Using r2SCAN as implemented in the unnamed plane-wave code, we obtain the shear modulus, Debye temperature and formation energy of 8 crystals of three elements, shown in the table.

| crystal | shear modulus (GPa) | elastic Debye temperature (K) | formation energy (eV/atom) |
|---|---|---|---|
| Hg2SeS (Cm) | 13.46 | 147.2 | -0.2336 |
| FeCu3Se4 (P-43m) | 17.60 | 214.2 | -0.2933 |
| GaInAs2 (P-4m2) | 36.16 | 289.9 | -0.4014 |
| Al5GaAs6 (P31m) | 44.18 | 389.2 | -0.5958 |
| HfMoN (P3m1) | 126.96 | 457.1 | -0.8463 |
| HfNbC2 (I4_1/amd) | 210.98 | 650.5 | -0.9323 |
| ScZrN2 (Pmmn) | 178.33 | 801.0 | -2.1088 |
| Al4PN3 (P-43m) | 96.35 | 807.8 | -1.0970 |

A higher formation energy largely goes together with a lower Debye temperature, though not for every pair of crystals. The tendency does not hold for Al4PN3 and ScZrN2. With a formation energy of -1.0970 eV/atom, Al4PN3 exceeds ScZrN2 (-2.1088 eV/atom) in this respect, but its Debye temperature of 807.8 K is higher than that of ScZrN2, which is 801.0 K.